# Electron affinity and minimum direct gap in films with (110) faces

Calculations with HISS in the unnamed plane-wave code give the electron affinity and minimum direct gap shown here. The set holds 10 films with (110) faces. Before these calculations, the crystal structures had been relaxed with another method, HSE06.

```
crystal	crystal structure	film	electron affinity (eV)	minimum direct gap (eV)
Cu2SiS3(110)	Cmc2_1	5.4 Å	4.0	2.87
MgHgTe2(110)	I-42d	13.7 Å	3.8	2.32
Cd2SeS(110)	I-42d	6.3 Å	3.7	2.89
CuBSe2(110)	I-42d	9.3 Å	3.6	2.68
SrGeF6(110)	Fm-3m	8.9 Å	2.4	7.86
Sr2SnO4(110)	Cmce	10.4 Å	2.1	4.66
La2SeNF(110)	C2/m	11.4 Å	2.1	3.41
Sr2ZnAsP(110)	Cmc2_1	8.2 Å	1.7	1.82
HfO2(110)	Pca2_1	7.2 Å	1.4	6.05
Ba3ZnN2O(110)	P4/mmm	11.5 Å	1.3	1.65
```

Compare the two ends. Cu2SiS3(110) shows the largest electron affinity, 4.0 eV. Ba3ZnN2O(110) shows the smallest electron affinity, 1.3 eV. No clear link between electron affinity and minimum direct gap appears here. Group the crystals by whether they contain oxygen. There are 3 that do, with a mean electron affinity of 1.6 eV. The others have a mean of 3.0 eV.